## Calculated shear modulus and lattice parameter a of crystals of the Cu3Au type

Listed below are 11 crystals of the Cu3Au type with their shear modulus and lattice parameter a. These are calculated values, obtained with LDA in SIESTA.

| crystal | shear modulus (GPa) | a (Å) |
|---|---|---|
| FeNi3 | 124.47 | 3.45 |
| Ni3Pt | 108.98 | 3.56 |
| Fe3Sn | 67.75 | 3.71 |
| TaZn3 | 101.92 | 3.80 |
| NbZn3 | 96.81 | 3.82 |
| AgMo3 | 99.02 | 3.93 |
| ScAl3 | 77.68 | 4.03 |
| MgAu3 | 32.74 | 4.05 |
| Mg3P | 18.98 | 4.19 |
| Mg3Sn | 29.61 | 4.41 |
| Mg3Sb | 19.53 | 4.43 |

The shear modulus ranges from 18.98 GPa for Mg3P to 124.47 GPa for FeNi3. Crystals with a higher shear modulus tend, on the whole, to have a smaller lattice parameter a. An exception can be seen in AgMo3, whose shear modulus (99.02 GPa) is higher than that of Fe3Sn (67.75 GPa), while its lattice parameter a (3.93 Å) is larger than that of Fe3Sn (3.71 Å). The mean shear modulus is 25.21 GPa for the 4 crystals that contain magnesium, against 96.66 GPa for the rest.